Tabulated mean nearest-neighbour distance, density and band gap of crystals with the rock-salt structure

For 18 crystals with the rock-salt structure, the mean nearest-neighbour distance, density and band gap were calculated with PBE+D4 in CP2K. The values are collected in the following table.

| crystal | mean nearest-neighbour distance (Å) | density (g/cm³) | band gap (eV) |
|---|---|---|---|
| LiH | 2.00 | 0.8 | 3.1 |
| KCl | 3.15 | 2.0 | 5.1 |
| KF | 2.70 | 2.5 | 6.1 |
| RbI | 3.69 | 3.5 | 3.9 |
| LiBr | 2.71 | 3.6 | 5.0 |
| MgSe | 2.74 | 4.2 | 1.7 |
| AlN | 2.01 | 4.2 | 4.7 |
| BaS | 3.19 | 4.3 | 2.1 |
| BaSe | 3.30 | 5.0 | 1.9 |
| LaP | 3.00 | 5.2 | 0.0 |
| InP | 2.74 | 5.9 | 0.0 |
| LaAs | 3.07 | 6.1 | 0.0 |
| LaSb | 3.24 | 6.3 | 0.0 |
| ZnO | 2.15 | 6.8 | 0.8 |
| LaN | 2.64 | 6.9 | 0.0 |
| CdSe | 2.84 | 6.9 | 0.0 |
| CdO | 2.37 | 8.0 | 0.0 |
| InN | 2.34 | 8.3 | 0.0 |

Here the mean nearest-neighbour distance varies without clear regard to the density. With PBE+D4, calculated band gaps usually fall below measured values.